Take 17 crystals of space group Pm. Their densities were worked out with PET-OMat-S+D3(BJ) in UPET, and that is what the table shows. The mean atomic mass is just the formula worked out, not something the calculations produce.

\begin{tabular}{lrr}
\hline
crystal & mean atomic mass (u) & density (g/cm³) \\
\hline
W4Te3Se5 & 126 & 9.565 \\
PtSnSe3S & 97 & 7.409 \\
Bi3As5Te6 & 126 & 7.355 \\
Bi2SeS2 & 112 & 7.027 \\
InSb3Te4Se2 & 115 & 6.538 \\
ZrHfSe2S2 & 82 & 5.906 \\
HfSi2N4 & 42 & 5.664 \\
Sb3As5Se12 & 84 & 5.615 \\
GaIn3Se4 & 91 & 5.411 \\
BiSb3S4Br4 & 85 & 5.373 \\
HfSi2Ge3N8 & 40 & 5.355 \\
SiGeSn2C2N8 & 34 & 5.044 \\
ZrHfP2Cl2 & 67 & 4.920 \\
Mg4Zn4Te7Se & 83 & 4.634 \\
Al2In4SbP5 & 66 & 4.391 \\
K2Ag4IBrCl4 & 72 & 4.151 \\
Al2Ga2AsP3 & 45 & 3.600 \\
\hline
\end{tabular}

W4Te3Se5 comes out with the highest density in the table, 9.565 g/cm³, while Al2Ga2AsP3 has the lowest, 3.600 g/cm³. Looking across the table, a higher density tends to come with a higher mean atomic mass.

The tendency does not hold for every pair. HfSi2N4 has the higher density (5.664 g/cm³ against 4.634 g/cm³ for Mg4Zn4Te7Se), yet its mean atomic mass of 42 u is lower than that of Mg4Zn4Te7Se, at 83 u. Mg4Zn4Te7Se is less dense than HfSi2N4 even though its atoms are heavier, and the reason is that they take up more room, with a volume per atom of 29.8 Å³ against 12.2 Å³. The density of HfSi2N4 is 5.664 g/cm³ and that of Sb3As5Se12 is 5.615 g/cm³, about the same. Their mean atomic masses, though, come out quite different: 42 u and 84 u.

Keep in mind that the calculations say nothing about whether each crystal can be made, and some of these exist only on paper.